## Table of mean nearest-neighbour distance, layer spacing and band gap: sheets that contain germanium

We calculated mean nearest-neighbour distance, layer spacing and band gap for 12 sheets that contain germanium with rVV10, running the unnamed code. The values follow.

| crystal | form | mean nearest-neighbour distance (Å) | layer spacing (Å) | band gap (eV) |
|---|---|---|---|---|
| Ge2Te3 | 2 layers | 2.677 | 7.0723 | 0.000 |
| CdGeSe3 | 3 layers | 2.724 | 8.7697 | 0.000 |
| GeSb2Te4 | 2 layers | 3.022 | 14.1296 | 0.000 |
| Ga2GeTe4 | 2 layers | 2.833 | 13.5691 | 0.000 |
| GeBiSbTe4 | 2 layers | 3.044 | 14.1833 | 0.000 |
| InGeBiTe4 | 2 layers | 3.030 | 13.7394 | 0.229 |
| GeSbTe3 | 2 layers | 2.713 | 7.1147 | 0.297 |
| GeSnSeS | 2 layers | 2.581 | 5.5081 | 0.835 |
| GeSe | 2 layers | 2.593 | 5.6553 | 1.073 |
| GeS | 5 layers | 2.479 | 5.3900 | 1.444 |
| GeSnI2Br2 | 3 layers | 2.975 | 6.6523 | 1.589 |
| GeSnF4 | 2 layers | 2.018 | 7.9008 | 3.810 |

At the ends of the mean nearest-neighbour distance range stand GeSnF4, with 2.018 Å, and GeBiSbTe4, with 3.044 Å. Crystals with a larger mean nearest-neighbour distance mostly have a larger layer spacing as well. An exception is GeSe. Its mean nearest-neighbour distance, 2.593 Å, is larger than that of GeSnF4, 2.018 Å, but its layer spacing, 5.6553 Å, is smaller than the 7.9008 Å of GeSnF4.